PBEsol calculations in VASP supplied the formation energy and band gap of the 9 crystals that contain oxygen in the following table.

```
crystal                   formation energy (eV/atom)  band gap (eV)
NiHgO2 (R-3m)                                 −0.644            0.0
CdCoPt2O4 (P2/m)                              −0.682            0.0
WMo2TeO12 (P4)                                −1.764            0.6
Nb2SnPb3O9 (Pm)                               −1.951            1.9
NaWO3 (cubic perovskite)                      −2.198            0.0
ZrNb2MoO8 (Pmm2)                              −2.517            0.0
La2SO6 (C2/c)                                 −2.852            4.8
Sr2TiTaO6 (Fm-3m)                             −3.184            0.0
Zr3NbO8 (P-4m2)                               −3.266            0.0
```

NiHgO2 shows the highest formation energy in the table (−0.644 eV/atom), Zr3NbO8 the lowest (−3.266 eV/atom). Ordering the crystals by formation energy does not bring the band gap into any recognisable order.

The calculations cannot tell whether each of these crystals can be made, and a number of them are purely hypothetical.